## Results for maximum gap near the Fermi level and maximum atomic spin moment of germanium-doped crystals

Calculated values of the maximum gap near the Fermi level and maximum atomic spin moment are given below for 9 germanium-doped crystals. They were obtained with mBJ, using VASP 6.6.1. The crystal structures had been relaxed beforehand with r2SCAN.

| crystal | crystal structure | defect | max. gap near the Fermi level (eV) | max. spin moment of an atom (μB) |
|---|---|---|---|---|
| LiGaTe2 | I-42d | Ge-doped, cell of 40 atoms | 1.112 | 0.143 |
| Al3B5N8 | Cm | Ge-doped, cell of 32 atoms | 2.265 | 0.213 |
| AlN | wurtzite | Ge-doped, cell of 36 atoms | 3.716 | 0.226 |
| Al5BN6 | R3 | Ge-doped, cell of 48 atoms | 3.211 | 0.261 |
| Li3AlH6 | R-3 | Ge-doped, cell of 40 atoms | 3.127 | 0.289 |
| BPO4 | I-4 | Ge-doped, cell of 30 atoms | 4.550 | 0.412 |
| TaNb3Al4O16 | Immm | Ge-doped, cell of 24 atoms | 1.438 | 0.455 |
| ScAlO3 | R3c | Ge-doped, cell of 40 atoms | 4.393 | 0.461 |
| BeSe | zinc blende | Ge-doped, cell of 54 atoms | 1.638 | 0.637 |

- Within this set of crystals, the maximum atomic spin moment shows no evident dependence on the maximum gap near the Fermi level.
- When the 3 crystals that contain nitrogen are taken separately, their maximum atomic spin moments average 0.233 μB. The other crystals average 0.400 μB.
- Among the crystals listed, Ge-doped BeSe has the largest maximum atomic spin moment, at 0.637 μB, whereas the smallest maximum atomic spin moment, 0.143 μB, belongs to Ge-doped LiGaTe2.